### Table of band gap and mean nearest-neighbour distance, crystals of space group Immm

We calculated band gap and mean nearest-neighbour distance for 7 crystals of space group Immm. The runs used TPSS in VASP. Results are in the table. Unlike the other columns, mean atomic mass is not a calculated value. It is set by the formula.

```
crystal   mean atomic mass (u)  band gap (eV)  mean nearest-neighbour distance (Å)
Sr2PdO3                   54.9            0.3                                2.183
Sr2PdS3                   63.0            0.0                                2.579
HfTi3O8                   37.5            2.0                                1.975
Mg6SiSn2                  45.7            0.0                                2.814
Sn5SeS4                   80.1            0.0                                2.908
Sr2PdSe3                  86.4            0.0                                2.702
ZrTi3O8                   30.2            2.0                                1.977
```

The mean nearest-neighbour distance of Sn5SeS4 is the largest in the set (2.908 Å). The mean nearest-neighbour distance of HfTi3O8 is the smallest (1.975 Å). Crystals with a larger band gap mostly have a smaller mean nearest-neighbour distance. Sr2PdO3 2.183 Å, Sr2PdS3 2.579 Å, Sr2PdSe3 2.702 Å: one element steps down its group, and the mean nearest-neighbour distance goes up at every step.